# Table of density, density of states near the Fermi level and mean nearest-neighbour distance for crystals of space group P4/mmm

This page collects density, density of states near the Fermi level and mean nearest-neighbour distance for 8 crystals of space group P4/mmm. All values come from PBE calculations in CP2K 2026.2.

| crystal | density (g/cm³) | DOS within 0.2 eV of the Fermi level (states/eV per atom) | mean nearest-neighbour distance (Å) |
|---|---|---|---|
| ZrSiCN | 5.367 | 0.16 | 2.17 |
| LiAgSe | 4.418 | 0.18 | 2.57 |
| TiAl2Ru3 | 8.053 | 0.67 | 2.62 |
| InCu6Sn | 8.680 | 0.31 | 2.75 |
| Cu6SnSb | 8.566 | 0.30 | 2.76 |
| NbMo3 | 9.721 | 0.50 | 2.76 |
| AgInTe2 | 7.075 | 0.48 | 3.02 |
| Cs2AlCuI6 | 4.655 | 0.15 | 3.09 |

Across the table, density and mean nearest-neighbour distance vary without a clear pattern between them. Cs2AlCuI6 shows the largest mean nearest-neighbour distance in the table, at 3.09 Å, while ZrSiCN has the smallest, at 2.17 Å.